## Calculated elastic constant C13 and shear modulus for crystals that contain bromine

We start from a table of 7 crystals that contain bromine. The columns give the elastic constant C13 and shear modulus, which were obtained from SevenNet-0+D3(BJ) calculations run in SevenNet. The mean atomic mass is not a result of the calculations. It follows directly from the chemical formula.

| crystal | structure | C13 (GPa) | mean atomic mass (u) | shear modulus (GPa) |
|---|---|---|---|---|
| MgGeBr6 | R3 | 4 | 72.0 | 6 |
| Sc2I3Br3 | R3 | 3 | 88.8 | 6 |
| Sc2Br3Cl3 | R3 | 2 | 54.5 | 7 |
| CdBr2 | R-3m | 10 | 90.7 | 8 |
| MgBr2 | CdI2 type | 4 | 61.4 | 9 |
| Sc2Br3F3 | R3 | 8 | 48.3 | 10 |
| NaBiAsBr | R3m | 20 | 96.7 | 11 |

- In most rows, the shear modulus is higher when the elastic constant C13 is higher. This is a tendency rather than a strict rule.
- Compare MgGeBr6 and Sc2Br3Cl3. MgGeBr6 has the higher elastic constant C13, 4 GPa against 2 GPa. But its shear modulus, 6 GPa, is lower than the 7 GPa of Sc2Br3Cl3.
- The elastic constant C13 ranges from 2 GPa for Sc2Br3Cl3 up to 20 GPa for NaBiAsBr.